This table gives calculated values of the bulk modulus, elastic constant C11 and elastic constant C44 for 12 crystals of three elements. The calculations were carried out with PET-OMat-S in UPET 0.3.1.

```
crystal	structure	bulk modulus (GPa)	C11 (GPa)	C44 (GPa)
In2CdSe4	spinel	50.7	60	22.1
TiPdTe4	P-3m1	32.6	64	11.1
CsOs2S6	Fd-3m	63.1	102	33.7
LuGa2Ni2	I4/mmm	111.4	119	46.8
CaWO4	I4_1/a	73.4	127	22.2
Fe2NCl	P3m1	68.9	151	31.1
HfTiFe4	F-43m	119.2	195	75.9
GdMgIr4	F-43m	194.6	221	78.9
Mn6FePd	Pm-3	139.4	285	41.8
Hf4GaN3	P6_3/mmc	189.6	345	132.0
ZrNb4N5	R-3m	263.8	380	152.5
CoNiRu2	R-3m	223.9	420	118.4
```

In general, the elastic constant C11 is higher where the bulk modulus is higher, with some exceptions. The comparison of LuGa2Ni2 with Fe2NCl runs against this pattern. Although LuGa2Ni2 has a higher bulk modulus (111.4 GPa versus 68.9 GPa), its elastic constant C11 of 119 GPa is lower than that of Fe2NCl (151 GPa). The values of bulk modulus span the interval between TiPdTe4, at 32.6 GPa, and ZrNb4N5, at 263.8 GPa.